The table lists the minimum direct gaps of 8 crystals that contain nitrogen, calculated with LDA in CP2K 2026.2. We take the crystal structures from an earlier relaxation with PBEsol. The mean atomic mass does not come from the calculations. It follows from the formula.

| crystal | minimum direct gap (eV) | mean atomic mass (u) |
|---|---|---|
| ScGaN2 (P-4m2) | 2.1 | 36 |
| Ga3AlN4 (Cm) | 2.4 | 37 |
| Sc3InN4 (C2/m) | 0.9 | 38 |
| Ge3N4 (I-43d) | 2.0 | 39 |
| ScGaInN3 (Cm) | 1.4 | 45 |
| Ga5InN6 (Cm) | 1.3 | 46 |
| AlIn2N3 (Cmc2_1) | 1.0 | 50 |
| GaInN2 (P-4m2) | 0.3 | 53 |

The minimum direct gap and the mean atomic mass largely move in opposite directions. Compare ScGaInN3 with Sc3InN4: ScGaInN3 has the larger minimum direct gap (1.4 eV versus 0.9 eV) but the higher mean atomic mass (45 u versus 38 u). GaInN2 shows the smallest minimum direct gap, 0.3 eV, and Ga3AlN4 the largest, 2.4 eV. We split the table: the 5 crystals that contain indium average 1.0 eV in minimum direct gap, the others 2.2 eV.